The table below lists the effective hole mass, minimum direct gap and effective electron mass of 7 crystals that contain hydrogen. All values were calculated with LDA in CP2K 2026.2. The crystal structures used here had been relaxed beforehand with HSE06+D3.

```
crystal	structure	hole mass (mₑ)	minimum direct gap (eV)	electron mass (mₑ)
H27C17S	P-1	3.57	2.6	4.2
PH2C8SF3	P-1	2.92	1.8	3.8
H2C4NO	P2_1/c	2.80	3.2	3.0
H15C14SO	P-1	2.76	0.9	2.4
H3SeC4	P2_1/c	2.71	2.5	2.4
TeH27C17	P-1	1.89	2.1	1.6
H4SeCN2	Pmc2_1	1.11	2.9	2.0
```

- The largest effective electron mass in the table was found for H27C17S, at 4.2 mₑ, while the smallest effective electron mass was that of TeH27C17, at 1.6 mₑ.
- Crystals with a larger effective hole mass tended to have a larger effective electron mass as well.
- This did not hold for TeH27C17 and H4SeCN2. The effective hole mass of TeH27C17 was larger, 1.89 mₑ against 1.11 mₑ, yet its effective electron mass was smaller, 1.6 mₑ against 2.0 mₑ.
- Averaged over the 3 crystals that contain sulfur, the effective electron mass was 3.5 mₑ. For the other crystals it was 2.2 mₑ.